This table holds calculated minimum direct gaps for 9 crystals that contain nitrogen, obtained with PBE0@PBE in GPAW. Before these calculations, the crystal structures were relaxed with PBEsol. Unlike the other columns, the mean atomic mass was fixed by the formula alone.

```json
[
  {"crystal": "Al5BN6", "structure": "R3", "minimum direct gap (eV)": 6.439, "mean atomic mass (u)": 19.1},
  {"crystal": "Si3N4", "structure": "I-43d", "minimum direct gap (eV)": 6.440, "mean atomic mass (u)": 20.0},
  {"crystal": "GaAlN2", "structure": "P4/mmm", "minimum direct gap (eV)": 4.158, "mean atomic mass (u)": 31.2},
  {"crystal": "HfSi2N4", "structure": "P2_1/m", "minimum direct gap (eV)": 4.327, "mean atomic mass (u)": 41.5},
  {"crystal": "AlGaInN3", "structure": "P3m1", "minimum direct gap (eV)": 3.859, "mean atomic mass (u)": 42.3},
  {"crystal": "Zr3N2O3", "structure": "Cmcm", "minimum direct gap (eV)": 5.218, "mean atomic mass (u)": 43.7},
  {"crystal": "AlGa2In3N6", "structure": "P31m", "minimum direct gap (eV)": 2.268, "mean atomic mass (u)": 49.6},
  {"crystal": "Sr2ZnN2", "structure": "I4/mmm", "minimum direct gap (eV)": 2.421, "mean atomic mass (u)": 53.7},
  {"crystal": "La8Se3S3N4", "structure": "Pm", "minimum direct gap (eV)": 3.118, "mean atomic mass (u)": 83.4}
]
```

The smallest minimum direct gap in the table belonged to AlGa2In3N6 (2.268 eV), the largest to Si3N4 (6.440 eV). Crystals with a larger minimum direct gap mostly had a lower mean atomic mass. A counterexample was Zr3N2O3 compared with GaAlN2. Its minimum direct gap of 5.218 eV exceeded the 4.158 eV of GaAlN2, but its mean atomic mass of 43.7 u was higher than the 31.2 u of GaAlN2.